# Density of states near the Fermi level and defect formation energy of point defects in crystals that contain molybdenum

The table below lists the density of states near the Fermi level and defect formation energy of 19 point defects in crystals that contain molybdenum, calculated with r2SCAN in VASP.

```
crystal,crystal structure,defect,DOS within 0.4 eV of the Fermi level (states/eV per atom),defect formation energy (eV)
Ti2NbMoN4,P-3m1,"Mo-on-Nb antisite, cell of 32 atoms",0.56,0.91
Ru3Mo,P6_3/mmc,"Ru vacancy, cell of 23 atoms",0.95,2.58
VMo3N4,P-3m1,"Mo vacancy (site 1 of 2), cell of 31 atoms",0.42,1.77
Ta3WMo2,Amm2,"Ta vacancy (next to 4 Mo, 8 Ta and 2 W), cell of 23 atoms",0.74,3.56
TiWMoC2,R3m,"C vacancy (next to 3 Mo and 3 W), cell of 34 atoms",0.53,-0.85
Al5Mo,R-3c,"Mo vacancy, cell of 35 atoms",0.28,3.27
Ta2Mo2AsP3,Cm,"As-on-P antisite (site 3 of 3), cell of 24 atoms",0.34,0.78
HfMo2,cubic Laves,"H interstitial, cell of 25 atoms",0.50,-0.24
W3Mo5N8,Pm,"O interstitial, cell of 33 atoms",0.37,2.86
WMo3Si4Ge4,P4mm,"Si vacancy (next to 4 Ge, 5 Mo and 1 Si), cell of 23 atoms",0.38,2.46
W3MoSi8,P2/m,"Si vacancy (site 1 of 4), cell of 23 atoms",0.35,2.84
Ti3MoSi4,Pm,"Ti-on-Mo antisite, cell of 32 atoms",0.50,-1.16
TiMoC2,R-3m,"Ti-on-Mo antisite, cell of 28 atoms",0.34,-2.10
Ti3Al2Mo,P-3m1,"Ti-on-Mo antisite, cell of 54 atoms",0.58,0.90
TaW6Mo,R-3m,"Mo vacancy, cell of 31 atoms",0.47,4.25
NbMoN2,P-6m2,"Nb vacancy, cell of 35 atoms",0.34,1.06
OsMo3,Pm-3n,"Mo vacancy, cell of 31 atoms",0.90,2.47
ZrMo2,cubic Laves,"B interstitial, cell of 25 atoms",0.60,1.31
Al2WMo5,P-4m2,"Mo vacancy (site 1 of 2), cell of 31 atoms",0.49,3.58
```

- The defect formation energy is highest for the Mo vacancy in TaW6Mo and lowest for the Ti-on-Mo antisite in TiMoC2, at 4.25 eV and −2.10 eV respectively.
- Plotting the defect formation energy against the density of states near the Fermi level for these entries gives no recognizable trend.
- The mean defect formation energy is −0.46 eV over the 5 crystals that contain titanium and 2.33 eV over the rest.

The defects carry no charge. Atoms added or removed are exchanged with the pure elements.